Computed elastic constant C33, lattice parameter c and volume per atom for a set of crystals of space group I-42d that contain selenium

This table contains 13 crystals of space group I-42d that contain selenium. For each, the elastic constant C33, lattice parameter c and volume per atom were calculated with PET-OMAD-S in UPET.

| crystal | C33 (GPa) | c (Å) | volume per atom (Å³) |
|---|---|---|---|
| Be2TeSe | 108.14 | 10.7224 | 19.4 |
| AlCuSe2 | 91.28 | 11.0180 | 21.3 |
| GaCuSe2 | 88.38 | 11.0655 | 21.5 |
| InCuSe2 | 76.37 | 11.6114 | 24.1 |
| TlCuSe2 | 69.38 | 11.7569 | 25.1 |
| AlAgSe2 | 69.15 | 11.0437 | 24.1 |
| GaAgSe2 | 65.52 | 11.1053 | 24.3 |
| TlAgSe2 | 59.10 | 12.1644 | 28.4 |
| Cd2TeSe | 55.41 | 12.5456 | 31.1 |
| LiGaSe2 | 52.29 | 10.8349 | 23.0 |
| LiTlSe2 | 45.85 | 12.0087 | 26.8 |
| Mg2TeSe | 44.83 | 12.3609 | 29.5 |
| SiSe2 | 42.19 | 9.2243 | 25.4 |

Ordering the crystals by lattice parameter c shows that the volume per atom is generally larger where the lattice parameter c is larger. Compared with SiSe2, GaCuSe2 has a larger lattice parameter c (11.0655 Å against 9.2243 Å) but a volume per atom that is smaller (21.5 Å³ against 25.4 Å³). This pair runs against the tendency. Cd2TeSe shows the largest lattice parameter c in the table, 12.5456 Å. The smallest lattice parameter c, 9.2243 Å, belongs to SiSe2.